This table gives computed volume per atom, effective electron mass, minimum direct gap and effective hole mass for 10 crystals of space group P-3m1. The calculations used r2SCAN+D3(BJ) as implemented in VASP.

| crystal | volume per atom (Å³) | electron mass (mₑ) | minimum direct gap (eV) | hole mass (mₑ) |
|---|---|---|---|---|
| CaMg2Bi2 | 29.6 | 0.29 | 1.16 | 0.2 |
| Bi4As2Se3 | 27.9 | 0.11 | 0.51 | 0.3 |
| Bi4P2Se3 | 27.0 | 0.13 | 0.51 | 0.2 |
| Mg2In2Te2S3 | 26.0 | 0.32 | 2.00 | 0.3 |
| Zr3Se4S2 | 24.6 | 0.54 | 1.01 | 0.3 |
| GaInS2 | 23.9 | 0.20 | 1.53 | 0.4 |
| WMoSe2S2 | 19.2 | 0.69 | 1.40 | 1.1 |
| Mg3P2 | 18.9 | 0.34 | 2.65 | 0.4 |
| ZrMo2O8 | 15.7 | 0.85 | 3.66 | 2.9 |
| Mg3H4O5 | 8.0 | 0.45 | 4.91 | 1.3 |

We observe an inverse trend between the volume per atom and the effective hole mass. Exceptions may occur. The trend does not hold for Bi4As2Se3 and Bi4P2Se3. Bi4As2Se3 has a volume per atom of 27.9 Å³, which is larger than the 27.0 Å³ of Bi4P2Se3. Its effective hole mass of 0.3 mₑ is still larger than the 0.2 mₑ of Bi4P2Se3. The volume per atom reaches its maximum of 29.6 Å³ for CaMg2Bi2. Its minimum, 8.0 Å³, belongs to Mg3H4O5.